The table below lists the shear modulus and minimum optical phonon frequency of 8 crystals that contain oxygen, calculated with rigid-ion Morse in LAMMPS 22 Jul 2025.

```
crystal    structure  shear modulus (GPa)  min. optical phonon at Γ (cm⁻¹)
BaTiAl2O6     P2_1/m                 43.0                            −96.7
MgCo3O4         Amm2                 20.5                             58.8
BaGe2O5          P-1                 62.0                             95.7
MgCoO2        Pmc2_1                 31.4                             95.7
Ca2Ge3O8        C2/m                 58.4                            102.2
ZnSnO3           R32                 75.6                            113.9
SnSiO4          Pnc2                106.6                            170.8
ZrO2        I4_1/amd                 69.0                            193.9
```

At one end of the shear modulus range stands SnSiO4 with 106.6 GPa. At the other end stands MgCo3O4 with 20.5 GPa. In general, the higher the minimum optical phonon frequency, the higher the shear modulus, although the trend is not strict. An exception: MgCo3O4 has a higher minimum optical phonon frequency than BaTiAl2O6 (58.8 cm⁻¹ and −96.7 cm⁻¹), but the shear modulus of MgCo3O4, 20.5 GPa, is lower than that of BaTiAl2O6, 43.0 GPa.

The table of phonon frequencies should be read with one convention in mind: a negative value marks an imaginary frequency. Where such a value occurs, the structure is not stable in this form.